**Computed transverse speed of sound and longitudinal speed of sound for crystals that contain tantalum**

Calculated values of transverse speed of sound and longitudinal speed of sound for 15 crystals that contain tantalum are collected in the table. All calculations used PBEsol and were run in the unnamed plane-wave code.

| crystal | transverse speed of sound (km/s) | longitudinal speed of sound (km/s) |
|---|---|---|
| TiTaCu (P4/nmm) | 2.5 | 4.8 |
| Ta3Al2W3 (R32) | 2.6 | 4.9 |
| LaYTa2O8 (C2) | 3.0 | 5.6 |
| TaPdSi (P-62m) | 3.0 | 5.5 |
| TaAlCoNi (P4mm) | 3.0 | 5.6 |
| Hf3TaSiC (Aem2) | 3.0 | 5.1 |
| ZrHfTa2Si2 (Fmm2) | 3.3 | 5.5 |
| Ta2VMoC2 (P3m1) | 3.4 | 6.1 |
| Ta2WMoP4 (Pmm2) | 3.6 | 6.2 |
| TaO (Pm-3m) | 3.7 | 6.3 |
| Ta4NbC4 (I4/m) | 3.7 | 6.3 |
| TaN (NiAs type) | 3.9 | 6.6 |
| TaNbMoP3 (P-6) | 4.0 | 6.8 |
| TaNbN2 (P-3m1) | 4.2 | 7.2 |
| Ti2Ta2VC5 (R-3m) | 4.8 | 8.0 |

No crystal in the table exceeds Ti2Ta2VC5 in longitudinal speed of sound, at 8.0 km/s, and none falls below TiTaCu, at 4.8 km/s. Crystals with a higher transverse speed of sound tend to have a higher longitudinal speed of sound as well. One departure from this trend concerns ZrHfTa2Si2 and LaYTa2O8. Although the transverse speed of sound of ZrHfTa2Si2 is higher (3.3 km/s versus 3.0 km/s), its longitudinal speed of sound is lower (5.5 km/s versus 5.6 km/s). Crystals that contain niobium, 3 in number, average 6.8 km/s in longitudinal speed of sound, while the remainder average 5.8 km/s.